**Values of mean nearest-neighbour distance and band gap for a set of films that contain phosphorus**

For 17 films that contain phosphorus, I calculated the mean nearest-neighbour distance and band gap with PBEsol in GPAW, and the results are in the table below.

```
crystal          crystal structure                     film  mean nearest-neighbour distance (Å)  band gap (eV)
Na3PS4(001)                  I-43m                   13.8 Å                                 2.34            2.4
GaP(110)               zinc blende                    3.9 Å                                 2.31            1.8
Al2PN(11-20)                   R3m                    6.9 Å                                 1.98            1.3
In2AsP(110)                  I-42d                    8.5 Å                                 2.55            1.1
InP(110)               zinc blende                   16.6 Å                                 2.53            1.0
AlIn4As3P2(100)                 C2                   14.0 Å                                 2.51            0.9
Al2AsP(11-20)                  R3m                   13.8 Å                                 2.38            0.8
K4ZnAsP(11-20)                 R3m                    8.5 Å                                 2.77            0.3
Al5AsP4(100)                  Imm2                    5.8 Å                                 2.36            0.3
BP(110)                zinc blende                   14.4 Å                                 1.94            0.3
AlIn2Sb2P(010)                Imm2                   11.0 Å                                 2.61            0.3
RuP(100)                         –    8 Å, P at the surface                                 2.31            0.0
Ta3SbAs2P3(100)                  –  12 Å, Sb at the surface                                 2.56            0.0
InB2P3(100)                   Imm2                    5.1 Å                                 2.04            0.0
Na3P(10-10)               P6_3/mmc                   17.1 Å                                 2.78            0.0
As3P(10-11)                   R-3m                   16.2 Å                                 2.40            0.0
MoP(11-20)                 WC type                   11.2 Å                                 2.41            0.0
```

No clear link shows up between the band gap and the mean nearest-neighbour distance in this set.